### Results for crystals that contain tin: longitudinal speed of sound, bulk modulus and minimum optical phonon frequency

The table lists longitudinal speed of sound, bulk modulus and minimum optical phonon frequency for 17 crystals that contain tin, calculated with PET-OMAD-S in UPET 0.3.1. The column for mean atomic mass is taken from the formula, not from the calculations.

| crystal | structure | longitudinal speed of sound (km/s) | bulk modulus (GPa) | mean atomic mass (u) | min. optical phonon at Γ (cm⁻¹) |
|---|---|---|---|---|---|
| ZrSnS4 | I-4 | 2.422 | 11 | 56.4 | 68.2 |
| CdSnF6 | R-3 | 2.737 | 15 | 43.1 | 93.2 |
| BaSn | Cmcm | 2.754 | 26 | 128.0 | 50.3 |
| Sn3TeSe3S2 | R3 | 2.876 | 25 | 87.2 | 58.8 |
| In7Au4Sn | P-43m | 2.923 | 68 | 142.5 | 43.1 |
| ZnSn2Pb3Te6 | C2/m | 3.044 | 43 | 140.8 | −33.3 |
| Ag7Au2Sn3 | Amm2 | 3.072 | 93 | 125.4 | 24.4 |
| Ge4Sn2Pb3C | Imm2 | 3.341 | 50 | 116.2 | 22.3 |
| Ge4SnTe2Se3 | R3m | 3.419 | 41 | 90.1 | 39.1 |
| CdSn3Se4 | R-3m | 3.587 | 56 | 98.1 | 47.5 |
| Zn2Sn2TeSe3 | P4/mmm | 3.813 | 60 | 91.6 | −71.4 |
| AlSn2N | P6_3/mmc | 3.909 | 66 | 69.6 | 27.0 |
| Cu2HgSnSeS3 | Cm | 4.014 | 68 | 77.7 | 39.6 |
| Ge7Sn3C2 | Cm | 4.527 | 73 | 74.0 | 35.0 |
| BeSnAs2 | I-42d | 4.609 | 63 | 69.4 | 74.9 |
| Ta6AlSnC4 | P-6m2 | 4.992 | 206 | 106.6 | 38.7 |
| SiGeSnN4 | Pm | 6.813 | 162 | 39.4 | 76.3 |

In most pairs, the crystal with the higher longitudinal speed of sound also has the higher bulk modulus. The tendency does not hold for BeSnAs2 and Ag7Au2Sn3. The longitudinal speed of sound of BeSnAs2 is higher, at 4.609 km/s against 3.072 km/s, but its bulk modulus is lower: 63 GPa against 93 GPa. No crystal here exceeds the longitudinal speed of sound of SiGeSnN4, which is 6.813 km/s, and none falls below that of ZrSnS4, which is 2.422 km/s. Averaged over the 4 crystals that contain germanium, the longitudinal speed of sound is 4.525 km/s, against 3.442 km/s for the rest. A quick reading aid for the table: negative entries are imaginary frequencies, and any such mode shows that the structure is not stable as given.